This section reports the band gaps of 13 crystals of three elements. The values were computed at the PBEsol+D3(BJ) level using Quantum ESPRESSO 7.5. The crystal structures had been relaxed with r2SCAN before these calculations. Unlike the other columns, the mean atomic mass comes from the formula alone.

| crystal | mean atomic mass (u) | band gap (eV) |
|---|---|---|
| KMgF3 (cubic perovskite) | 24 | 7.2 |
| CsMgF3 (cubic perovskite) | 43 | 6.8 |
| RbAsF6 (R-3) | 34 | 5.6 |
| Ba2SnO4 (I4/mmm) | 65 | 2.7 |
| RbCdI3 (P6_3mc) | 116 | 1.9 |
| MgCdTe2 (R3m) | 98 | 1.2 |
| Ga2AsP (P-4m2) | 61 | 1.0 |
| Al3SbAs2 (P3m1) | 59 | 0.6 |
| CsCdBr3 (cubic perovskite) | 97 | 0.6 |
| Ga6As5P (Cm) | 69 | 0.6 |
| MgHgTe2 (P4/mmm) | 120 | 0.0 |
| Ag2AuSn (P3m1) | 133 | 0.0 |
| Zn2CdSb2 (P-3m1) | 97 | 0.0 |

A higher mean atomic mass usually goes together with a smaller band gap in this table. The tendency does not hold for RbCdI3 and Al3SbAs2: RbCdI3 has the higher mean atomic mass, 116 u against 59 u, but a larger band gap, 1.9 eV against 0.6 eV. Averaged over the 3 crystals that contain fluorine, the band gap is 6.5 eV. The remaining crystals average 0.9 eV.